This table lists the substitution energy and maximum gap near the Fermi level of 8 point defects in crystals that contain hafnium. We calculate all values with rVV10 in the unnamed code.

```json
[
  {"crystal": "HfSnSe2S2", "crystal structure": "P3m1", "defect": "F-doped, cell of 24 atoms", "substitution energy (eV)": -1.497, "max. gap near the Fermi level (eV)": 0.573},
  {"crystal": "Hf2SnSe3S3", "crystal structure": "P3m1", "defect": "Al-doped, cell of 36 atoms", "substitution energy (eV)": -0.830, "max. gap near the Fermi level (eV)": 0.229},
  {"crystal": "HfS3", "crystal structure": "P2_1/m", "defect": "Zr-doped, cell of 48 atoms", "substitution energy (eV)": -0.210, "max. gap near the Fermi level (eV)": 1.168},
  {"crystal": "HfPtSn2S8", "crystal structure": "P3m1", "defect": "Se-doped, cell of 36 atoms", "substitution energy (eV)": 0.379, "max. gap near the Fermi level (eV)": 0.607},
  {"crystal": "Zr2Hf3SeS9", "crystal structure": "Cm", "defect": "P-doped, cell of 30 atoms", "substitution energy (eV)": 2.552, "max. gap near the Fermi level (eV)": 0.484},
  {"crystal": "Hf2PtS6", "crystal structure": "P-3m1", "defect": "P-doped, cell of 36 atoms", "substitution energy (eV)": 2.618, "max. gap near the Fermi level (eV)": 0.424},
  {"crystal": "HfSe2", "crystal structure": "CdI2 type", "defect": "Sb-doped, cell of 27 atoms", "substitution energy (eV)": 3.768, "max. gap near the Fermi level (eV)": 0.585},
  {"crystal": "HfS2", "crystal structure": "CdI2 type", "defect": "Rh-doped, cell of 27 atoms", "substitution energy (eV)": 4.444, "max. gap near the Fermi level (eV)": 1.064}
]
```

The maximum gap near the Fermi level varies without any clear dependence on the substitution energy. Each defect energy describes a neutral defect whose atoms come from or go to the pure elements.